Crystals of space group Immm that contain selenium: density, lattice parameter a and lattice parameter b

We calculated the density, lattice parameter a and lattice parameter b of 15 crystals of space group Immm that contain selenium with PET-MAD-S 1.6. The runs were done in UPET 0.3.1. The table shows the results.

```
crystal     density (g/cm³)  a (Å)  b (Å)
Ge3Se2S               5.228   3.93   5.57
Lu2Se3                7.201   3.97   5.56
ZnHg2TeSe2            8.794   3.99   5.85
Cd3Se2S               6.633   3.96   5.61
Cd7Se5S2              6.677   3.97   5.62
Ge5SeS4               4.639   3.86   5.47
SnPb2Se3              7.369   4.34   6.14
Zr2HfSe6              6.625   5.01   6.70
Hg5SeS4               9.236   3.93   5.64
Zn3Se2S               5.968   3.69   5.24
Pb7Se5S2              7.872   4.33   6.13
Pb3SeS2               7.644   4.27   6.05
Pb5Se2S3              7.683   4.28   6.07
Sn3Se2S               5.697   4.21   5.97
Pb3Se2S               7.846   4.32   6.12
```

The lattice parameter a and the lattice parameter b tend to rise together. A larger lattice parameter a mostly goes with a larger lattice parameter b. The tendency does not hold for Lu2Se3 and Hg5SeS4. The lattice parameter a of Lu2Se3 is larger (3.97 Å, against 3.93 Å for Hg5SeS4). Its lattice parameter b is smaller (5.56 Å, against 5.64 Å). The largest value of the lattice parameter a is 5.01 Å, for Zr2HfSe6. The smallest is 3.69 Å, for Zn3Se2S. Consider Ge3Se2S 3.93 Å, Sn3Se2S 4.21 Å, Pb3Se2S 4.32 Å. One element goes down a group from each crystal to the next. The lattice parameter a rises every time.